Calculations with PBEsol in GPAW 26.7.0 supplied the minimum direct gap, mean nearest-neighbour distance and formation energy shown here for 9 crystals of three elements. Only the formula is needed for the mean atomic mass, so it is not a result of the calculations.

| crystal | structure | mean atomic mass (u) | minimum direct gap (eV) | mean nearest-neighbour distance (Å) | formation energy (eV/atom) |
|---|---|---|---|---|---|
| Si5GeSn2 | Cmm2 | 56.3 | 0.157 | 2.441 | 0.1005 |
| Tl2SiSe3 | P-1 | 112.3 | 1.516 | 2.542 | −0.4148 |
| Al3As2P | Cmc2_1 | 43.6 | 1.894 | 2.401 | −0.4748 |
| LaAlSe3 | I-4m2 | 80.6 | 0.247 | 2.633 | −1.2544 |
| Mg3ZnS4 | Cm | 33.3 | 2.769 | 2.383 | −1.2675 |
| WSO6 | P4mm | 39.0 | 1.398 | 1.604 | −1.3649 |
| Ba3SnS4 | Pm-3m | 82.4 | 0.927 | 3.115 | −1.6669 |
| MgGeO3 | Cmcm | 29.0 | 2.775 | 1.940 | −2.1121 |
| YTaO4 | P-4m2 | 55.6 | 2.786 | 2.097 | −3.1396 |

As a rule, though not always, the entries with a higher mean atomic mass also show a larger mean nearest-neighbour distance. Consider Tl2SiSe3 and LaAlSe3. Although the mean atomic mass of Tl2SiSe3 is higher (112.3 u against 80.6 u), its mean nearest-neighbour distance is smaller: 2.542 Å against 2.633 Å.